For 15 crystals of four elements, the density and Poisson's ratio were calculated with MACE-MPA-0 using MACE. The results are given below.

<table>
<tr><th>crystal</th><th>structure</th><th>density (g/cm³)</th><th>Poisson's ratio</th></tr>
<tr><td>LiInAgPd</td><td>F-43m</td><td>8.149</td><td>0.39</td></tr>
<tr><td>SiAsPO7</td><td>P2_1</td><td>3.873</td><td>0.25</td></tr>
<tr><td>Mn2Ni4AuPd</td><td>Pmmm</td><td>10.269</td><td>0.30</td></tr>
<tr><td>CsKFe4As4</td><td>Cmmm</td><td>5.495</td><td>0.30</td></tr>
<tr><td>TaNbAl2O8</td><td>P2</td><td>6.059</td><td>0.31</td></tr>
<tr><td>LiInSi2O6</td><td>Pmm2</td><td>4.273</td><td>0.31</td></tr>
<tr><td>Ga2In2SbP3</td><td>Amm2</td><td>4.699</td><td>0.31</td></tr>
<tr><td>KScZr2O6</td><td>Pmm2</td><td>4.063</td><td>0.38</td></tr>
<tr><td>CrFeCo2N4</td><td>Cm</td><td>6.131</td><td>0.30</td></tr>
<tr><td>La3Lu4YO12</td><td>Pm</td><td>8.070</td><td>0.29</td></tr>
<tr><td>GaCuPtAs</td><td>P3m1</td><td>9.869</td><td>0.39</td></tr>
<tr><td>Ti2GeSnO8</td><td>P-1</td><td>5.271</td><td>0.27</td></tr>
<tr><td>LuYTa2O8</td><td>C2</td><td>8.463</td><td>0.30</td></tr>
<tr><td>Mg2ZnCdO4</td><td>Pm</td><td>4.525</td><td>0.35</td></tr>
<tr><td>Mg3Hf4SnO12</td><td>Im-3</td><td>7.530</td><td>0.28</td></tr>
</table>

LiInAgPd and La3Lu4YO12 match closely in density (8.149 g/cm³, 8.070 g/cm³) but not in Poisson's ratio (0.39, 0.29). No consistent relation between the density and the Poisson's ratio is apparent here.